With PET-OMat-S in UPET, the change in volume per atom, substitution energy and distance to the site's neighbours were calculated for 17 point defects in crystals that contain indium. The table collects the results.

```
crystal      crystal structure                      defect  change in volume (%)  substitution energy (eV)  mean distance to neighbours (Å)
In3TlN4                   P3m1  Al-doped, cell of 32 atoms                 -2.44                     -2.36                            1.972
GaIn2P3                   P3m1  Ge-doped, cell of 24 atoms                 -1.67                      0.61                            2.400
Zr2InPd2Sb               I-42d  Co-doped, cell of 24 atoms                 -1.45                      0.56                            2.674
LaInPd2               P6_3/mmc  Lu-doped, cell of 32 atoms                 -1.32                      0.07                            3.028
GaInO3                     R3c  Si-doped, cell of 40 atoms                 -0.51                     -1.21                            1.858
AlInBiAs                   R3m  Si-doped, cell of 28 atoms                 -0.49                      1.19                            2.576
InSb                      Cmcm  Cd-doped, cell of 24 atoms                 -0.24                      0.04                            3.156
GaInTe2                 I4/mcm  Cd-doped, cell of 32 atoms                 -0.21                      0.27                            2.870
GaIn3P4                    R3m  Si-doped, cell of 32 atoms                 -0.20                      0.96                            2.372
Ga4In2As5P                Pmm2  Al-doped, cell of 24 atoms                 -0.15                     -0.34                            2.468
AlIn2As2P                 P3m1  Cd-doped, cell of 24 atoms                 -0.14                      0.66                            2.599
AlGa2In2P5               I-4m2  As-doped, cell of 50 atoms                  0.46                      0.15                            2.610
AlGa2In2Sb5                R3m  Ge-doped, cell of 40 atoms                  0.49                      0.73                            2.773
Zr2InN                P6_3/mmc   C-doped, cell of 32 atoms                  0.53                      1.32                            2.289
ScAl2InS6                   R3  Hg-doped, cell of 40 atoms                  2.07                      3.09                            2.901
GaInN2                   I-42d  Cd-doped, cell of 32 atoms                  2.34                      3.03                            2.224
Al2GaInO6                   Cm  Hg-doped, cell of 30 atoms                  5.74                      7.84                            2.343
```

Of all entries, Cd-doped InSb has the largest distance to the site's neighbours (3.156 Å) and Si-doped GaInO3 the smallest (1.858 Å). In this table, substitution energy and distance to the site's neighbours show no clear relation.

Each defect is neutral, with its energy given for atoms exchanged with the pure elements.